**Table of band gaps for crystals of space group C2**

I used SIESTA 5.4.2 with PBE to calculate the band gaps of 10 crystals of space group C2, and the table lists the results. The geometry of each crystal comes from a prior relaxation with PBEsol. The mean atomic mass follows directly from the formula and does not depend on the calculations.

| crystal | band gap (eV) | mean atomic mass (u) |
|---|---|---|
| ScAlSi2O7 | 4.67 | 21.8 |
| ScGaSi2O7 | 4.17 | 25.7 |
| ScInSi2O7 | 3.65 | 29.8 |
| Si5Ge6Pb | 0.44 | 65.3 |
| ZrSi5Ge6 | 0.39 | 55.6 |
| TaSi5Ge6 | 0.00 | 63.1 |
| TiTaSi2Ge2 | 0.00 | 71.7 |
| Ta2Nb2AsP3 | 0.00 | 89.4 |
| Ni2Pt2RhRu | 0.00 | 118.6 |
| FePdSn2Pb2 | 0.00 | 135.7 |

The table shows a general trend of smaller band gaps in crystals with higher mean atomic masses. The tendency does not hold for Si5Ge6Pb and ZrSi5Ge6. The mean atomic mass is 65.3 u for Si5Ge6Pb and 55.6 u for ZrSi5Ge6, so it is higher for Si5Ge6Pb, whereas the band gap of Si5Ge6Pb (0.44 eV) is larger than that of ZrSi5Ge6 (0.39 eV). The series ScAlSi2O7 4.67 eV, ScGaSi2O7 4.17 eV, ScInSi2O7 3.65 eV differs in one element only, taken from successive rows of one group. Along it, the band gap falls each time. Averaged over the 3 crystals that contain oxygen, the band gap is 4.16 eV. For the rest of the table, the mean is 0.12 eV.